# Calculated density, density of states near the Fermi level and volume per atom of crystals that contain aluminium

The calculations cover 12 crystals that contain aluminium. They were run with PBE in GPAW 26.7.0. The table collects the resulting density, density of states near the Fermi level and volume per atom. The column for mean atomic mass comes from the chemical formula alone.

| crystal | structure | density (g/cm³) | DOS within 0.2 eV of the Fermi level (states/eV per atom) | volume per atom (Å³) | mean atomic mass (u) |
|---|---|---|---|---|---|
| AlNi2Mo | Heusler | 7.7 | 0.874 | 12.889 | 60.08 |
| La2Al3Fe | R-3m | 5.4 | 0.865 | 21.382 | 69.10 |
| NbAlNiCu | P4mm | 7.3 | 0.788 | 13.678 | 60.53 |
| AlCoAg | R3m | 7.4 | 0.669 | 14.536 | 64.59 |
| TaAl | R-3m | 9.9 | 0.636 | 17.367 | 103.97 |
| Al2AgS4 | I4/mmm | 3.1 | 0.549 | 21.926 | 41.44 |
| Al3Ni | I4/mmm | 4.1 | 0.506 | 14.265 | 34.91 |
| Sc2AlSb3 | P-6m2 | 5.3 | 0.322 | 25.342 | 80.36 |
| AlCuAg2 | I-4m2 | 8.1 | 0.318 | 15.636 | 76.57 |
| TiNbAlC | P-3m1 | 5.2 | 0.314 | 14.338 | 44.94 |
| Al3Ni2 | P-3m1 | 4.7 | 0.266 | 13.908 | 39.67 |
| TiAl6Mo | C2/m | 4.1 | 0.260 | 15.466 | 38.21 |

Crystals with a higher mean atomic mass mostly have a higher density as well. This is a tendency, not a strict rule. Sc2AlSb3 and AlNi2Mo do not fit the tendency. Sc2AlSb3 has a higher mean atomic mass (80.36 u, against 60.08 u for AlNi2Mo). Its density is lower all the same (5.3 g/cm³, against 7.7 g/cm³). Sc2AlSb3 is less dense than AlNi2Mo, even with heavier atoms. The explanation lies in how much room they take. In Sc2AlSb3, each atom occupies 25.342 Å³. In AlNi2Mo, each occupies 12.889 Å³. With density set by mass over volume per atom, this is the full reason. The highest density in the table is that of TaAl. The lowest is that of Al2AgS4.